Maximum atomic spin moment and maximum gap near the Fermi level for point defects in crystals that contain aluminium

This table holds calculated maximum atomic spin moment and maximum gap near the Fermi level for 8 point defects in crystals that contain aluminium. The method was PBE, and the program was GPAW 26.7.0. Structures come from an earlier relaxation with PBEsol.

| crystal | crystal structure | defect | max. spin moment of an atom (μB) | max. gap near the Fermi level (eV) |
|---|---|---|---|---|
| AlBN2 | P3m1 | Fe-doped, −1.6% biaxial strain in the (0001) plane, cell of 36 atoms | 3.35 | 1.6 |
| AlGa2N3 | Cm | Ga vacancy (site 4 of 4), cell of 23 atoms | 0.26 | 1.6 |
| Al5As3P2 | Cm | Al vacancy (site 2 of 5), cell of 29 atoms | 0.14 | 1.1 |
| Al2AsP | R3m | P vacancy, −1% biaxial strain in the (0001) plane, cell of 27 atoms | 0.06 | 0.8 |
| AlGa7P8 | P3m1 | Al-on-P antisite (site 1 of 8), cell of 48 atoms | 0.00 | 0.5 |
| AlGaO3 | R-3 | 8.33% N | 0.27 | 2.6 |
| GaAlN2 | R3m | Cd-doped, cell of 28 atoms | 0.13 | 2.3 |
| GaAlP2 | P3m1 | Al vacancy (site 3 of 3), cell of 35 atoms | 0.21 | 1.1 |

Of all entries, AlGaO3 with 8.33% N shows the largest maximum gap near the Fermi level, 2.6 eV. At the other end is the Al-on-P antisite in AlGa7P8, with 0.5 eV. In most cases, where the maximum gap near the Fermi level is larger, the maximum atomic spin moment is larger. Cd-doped GaAlN2 goes against this. Its maximum gap near the Fermi level is larger than that of the Al vacancy in GaAlP2 (2.3 eV against 1.1 eV). Yet its maximum atomic spin moment is smaller (0.13 μB against 0.21 μB).